Calculated bulk modulus, elastic constant C13, mean nearest-neighbour distance and transverse speed of sound of crystals of space group P4/mmm

This report covers 6 crystals of space group P4/mmm. For each of them I calculated the bulk modulus, elastic constant C13, mean nearest-neighbour distance and transverse speed of sound with PET-OMat-S in UPET 0.3.1, and the table gives the values.

| crystal | bulk modulus (GPa) | C13 (GPa) | mean nearest-neighbour distance (Å) | transverse speed of sound (km/s) |
|---|---|---|---|---|
| LuGa2Pt | 100.49 | 69 | 2.889 | 1.736 |
| PrVSO2 | 127.06 | 36 | 2.249 | 3.142 |
| FeCo2Cu | 173.77 | 153 | 2.509 | 2.965 |
| Zr2TiNbN4 | 255.83 | 125 | 2.243 | 4.266 |
| In2CuSn | 50.39 | 45 | 2.977 | 1.087 |
| CoRuSi4 | 155.88 | 152 | 2.349 | 2.896 |

Broadly, a crystal with a higher transverse speed of sound has a smaller mean nearest-neighbour distance in these results. I note an exception in FeCo2Cu compared with CoRuSi4: its transverse speed of sound is higher (2.965 km/s versus 2.896 km/s), while its mean nearest-neighbour distance is larger (2.509 Å versus 2.349 Å). Among these results, Zr2TiNbN4 has the smallest mean nearest-neighbour distance (2.243 Å) and In2CuSn the largest mean nearest-neighbour distance (2.977 Å).